This page gives calculated change in volume per atom and distance to the site's neighbours for 17 tellurium-doped crystals. The calculations were done in the unnamed code at the r2SCAN level.

```
crystal     crystal structure                                                                defect  change in volume (%)  mean distance to neighbours (Å)
Bi2Se                   P-3m1                                            Te-doped, cell of 36 atoms                  1.17                           3.2721
PbSe                rock salt                                            Te-doped, cell of 32 atoms                 −0.55                           3.0919
InSb                 wurtzite                                            Te-doped, cell of 36 atoms                  1.28                           2.9596
In4CdSb4S                 R3m                                            Te-doped, cell of 30 atoms                  0.92                           2.9260
InCuSe2                 I-42d                                            Te-doped, cell of 32 atoms                  1.11                           2.8800
CdGeAs2                 I-42d                                            Te-doped, cell of 32 atoms                  2.60                           2.7912
CdHg2Se2S              Cmc2_1                                            Te-doped, cell of 36 atoms                  1.86                           2.7877
Ga4CdSb4Se                R3m                                            Te-doped, cell of 30 atoms                  1.48                           2.7652
CuInS2                  I-42d                                            Te-doped, cell of 32 atoms                  1.28                           2.7467
CaP                     P-62m                                            Te-doped, cell of 36 atoms                  2.03                           2.7457
AlP                 NiAs type  Te-doped, −0.5% biaxial strain in the (0001) plane, cell of 72 atoms                  0.56                           2.7138
TaNbP2                     Cm                                            Te-doped, cell of 36 atoms                  1.83                           2.6734
ZnS                       R3m                                            Te-doped, cell of 30 atoms                  2.71                           2.5703
CuAsS                    Pnma                                            Te-doped, cell of 24 atoms                  3.26                           2.5492
GaN               zinc blende                                            Te-doped, cell of 32 atoms                  3.86                           2.2484
LiNbO3                    R3c                                            Te-doped, cell of 40 atoms                  4.85                           2.1515
SrCuO2                 P4/mmm                                            Te-doped, cell of 32 atoms                  3.13                           2.0286
```

On the whole, the change in volume per atom and the distance to the site's neighbours move in opposite directions: a larger change in volume per atom tends to come with a smaller distance to the site's neighbours. Te-doped CdGeAs2 and Te-doped AlP do not follow this. The change in volume per atom of Te-doped CdGeAs2 is larger (2.60 % versus 0.56 %), but its distance to the site's neighbours of 2.7912 Å is larger than the 2.7138 Å of Te-doped AlP. Averaged over the 5 crystals that contain selenium, the distance to the site's neighbours is 2.9594 Å. For the rest it is 2.5920 Å.